Calculations with HISS+SOC in the unnamed plane-wave code supplied the band gap and electron affinity shown below for 8 films that contain selenium. The geometries were taken from an earlier relaxation with HSE06.

| crystal | crystal structure | film | band gap (eV) | electron affinity (eV) |
|---|---|---|---|---|
| Ag2SnTe2Se(010) | Cmc2_1 | 6.7 Å | 1.75 | 4.13 |
| SrAgBiSe3(010) | P2_1/m | 6.3 Å | 1.25 | 4.11 |
| Ag2SnSeS2(100) | Cmc2_1 | 12.2 Å | 2.27 | 4.03 |
| GaCdSbSe(11-20) | R3m | 6.5 Å | 1.63 | 4.02 |
| Bi2SeO6(110) | Ccce | 10.7 Å | 4.20 | 3.79 |
| Zn4CdTeSe4(11-20) | R3m | 6.1 Å | 2.84 | 3.40 |
| ScInSe2(11-20) | R3m | 3.8 Å | 2.92 | 3.22 |
| Mg2ZnSe2S(100) | Cmc2_1 | 18.5 Å | 3.97 | 3.01 |

In this table the largest band gap belongs to Bi2SeO6(110) (4.20 eV) and the smallest to SrAgBiSe3(010) (1.25 eV). On the whole, the electron affinity is smaller where the band gap is larger.

The tendency does not hold for Bi2SeO6(110) and ScInSe2(11-20). With a band gap of 4.20 eV, Bi2SeO6(110) exceeds ScInSe2(11-20) (2.92 eV), while its electron affinity of 3.79 eV is larger than the 3.22 eV of ScInSe2(11-20). Crystals that contain silver, 3 in number, show a mean band gap of 1.76 eV, compared with 3.11 eV for the rest.